# A comparison of density and maximum atomic spin moment across crystals that contain molybdenum

Calculations with PBE, performed in VASP, provide the density and maximum atomic spin moment of the 11 crystals that contain molybdenum gathered in the following table.

\begin{tabular}{lrr}
\hline
crystal & density (g/cm³) & max. spin moment of an atom (μB) \\
\hline
Rb4MoS4 (P-43m) & 3.0 & 1.4 \\
NbVMo2O10 (P4mm) & 4.0 & 0.5 \\
MnAl9CdMo (P-6m2) & 4.2 & 1.3 \\
Cr4MoN5 (R-3m) & 6.7 & 2.6 \\
WMoO5 (Pmma) & 6.9 & 1.0 \\
HfMoSe4 (P4/mmm) & 7.4 & 1.8 \\
Al4Co2WMo (Pmm2) & 7.5 & 1.0 \\
ZrHf2MoO8 (Amm2) & 8.5 & 1.7 \\
TiNb2Co8Mo (P-4m2) & 8.9 & 0.5 \\
TaCo5IrMo (Amm2) & 12.8 & 0.7 \\
FeCo3Pt3Mo (P-4m2) & 14.1 & 3.0 \\
\hline
\end{tabular}

The density ranges from 3.0 g/cm³ for Rb4MoS4 to 14.1 g/cm³ for FeCo3Pt3Mo. The maximum atomic spin moment does not follow the density in any recognizable way across these crystals. Averaged over the 4 crystals that contain cobalt, the density is 10.8 g/cm³, while the remaining crystals average 5.8 g/cm³.